Below are the calculated energy above the bulk and layer spacing of 10 sheets that contain tellurium. The calculations used r2SCAN+rVV10 as implemented in VASP 6.6.1.

```
crystal	energy above the bulk (J/m²)	layer spacing (Å)
WTe2	0.375	7.13
Mo2Te3S	0.374	7.08
GeSb2Te3Se	0.357	13.96
PtTe	0.656	6.77
CdMoTeO6	0.558	9.03
ZrSiTe	0.433	9.94
Ge4TeSe3	0.458	5.51
Ge2BiSb3Te8	0.330	14.22
GeSb2Te4	0.354	14.16
PbSb2Te4	0.310	14.19
```

On the whole, layer spacing and energy above the bulk move in opposite directions here: where the layer spacing is larger, the energy above the bulk is mostly lower. The tendency does not hold for CdMoTeO6 and Mo2Te3S. Although the layer spacing of CdMoTeO6 is larger (9.03 Å compared with 7.08 Å), its energy above the bulk of 0.558 J/m² is higher than the 0.374 J/m² of Mo2Te3S. In layer spacing, the table spans from Ge4TeSe3, at 5.51 Å, up to Ge2BiSb3Te8, at 14.22 Å.